Calculations with r2SCAN, carried out in VASP 6.6.1, gave the formation energy and volume per atom of 8 crystals of space group R-3 shown in the table. The mean atomic mass in the table was obtained from the chemical formula and was not a result of the calculations.

```
crystal    formation energy (eV/atom)  mean atomic mass (u)  volume per atom (Å³)
La3Ir2                          −0.77                160.23                 26.78
HfCdO3                          −2.84                 67.78                 13.12
InTlB2O6                        −2.02                 43.68                 11.04
HfTeH2O6                        −1.69                 40.41                  9.00
Sc2GaInO6                       −2.82                 37.04                 12.14
ZrTeH2O6                        −1.65                 31.68                  9.16
TiTeH2O6                        −1.51                 27.35                  8.40
CaMgC2O6                        −2.36                 18.44                 10.65
```

In most cases, a larger volume per atom was accompanied by a higher mean atomic mass. Compared with HfTeH2O6, CaMgC2O6 had a larger volume per atom (10.65 Å³ against 9.00 Å³) but a lower mean atomic mass (18.44 u against 40.41 u), contrary to the trend. With 26.78 Å³, La3Ir2 showed the largest volume per atom of all entries. At the other end, the volume per atom of TiTeH2O6 was 8.40 Å³.